### Work function and mean nearest-neighbour distance for a set of films with (110) faces

We have now completed optB88-vdW calculations in CP2K for 11 films with (110) faces, and the table below gives the resulting work function and mean nearest-neighbour distance for each of them.

| crystal | crystal structure | film | work function (eV) | mean nearest-neighbour distance (Å) |
|---|---|---|---|---|
| TiMoN(110) | I4_1md | 4.4 Å | 3.87 | 1.9720 |
| Ta3Nb2C5(110) | – | 8 Å, Nb at the surface | 4.34 | 2.0492 |
| Zr2Ta3C5(110) | – | 8 Å, Zr at the surface | 3.49 | 2.0638 |
| SnS2(110) | Pa-3 | 6.8 Å | 5.33 | 2.4324 |
| AlNi(110) | CsCl type | 12.3 Å | 5.02 | 2.4685 |
| ScS(110) | – | 11 Å, Sc at the surface | 3.20 | 2.5337 |
| Sc2InS3(110) | – | 11 Å, In at the surface | 3.64 | 2.5875 |
| LaSc2S3(110) | – | 11 Å, La at the surface | 2.86 | 2.5884 |
| TiZn(110) | CsCl type | 4.4 Å | 4.41 | 2.6251 |
| Pd(110) | – | 8 Å, Pd at the surface | 4.95 | 2.7334 |
| In(110) | bcc | 5.4 Å | 4.20 | 3.3287 |

Of all the entries, In(110) shows the largest mean nearest-neighbour distance, namely 3.3287 Å, and TiMoN(110) the smallest, namely 1.9720 Å. The mean nearest-neighbour distance and the work function do not appear to be connected in any clear way for these crystals.